Calculated volume per atom and minimum optical phonon frequency for a set of crystals that contain antimony

The following table reports calculated values of the volume per atom and minimum optical phonon frequency for 6 crystals that contain antimony, obtained at the PBEsol level in the unnamed code.

```
crystal     structure  volume per atom (Å³)  min. optical phonon at Γ (cm⁻¹)
Zr2AlRh4Sb       R-3m                 16.21                            55.48
AlGa3Sb3P        Pmm2                 26.33                            47.45
GaIn3Sb2P2       Cmm2                 28.26                            45.49
Al5GaSb6         Pmm2                 29.07                            44.10
AgSbSe           Pnma                 28.47                            16.54
Sb2O3           P-3m1                 13.94                          -149.47
```

At one end of the range of volumes per atom stands Al5GaSb6 with 29.07 Å³, at the other Sb2O3 with 13.94 Å³. Within this table, the volume per atom and the minimum optical phonon frequency show no clear relation to each other. Averaged over the 3 crystals that contain gallium, the volume per atom is 27.89 Å³, while the other crystals average 19.54 Å³.

Imaginary phonon frequencies appear in the table with a negative sign. Wherever they occur, the structure in its present form is not stable.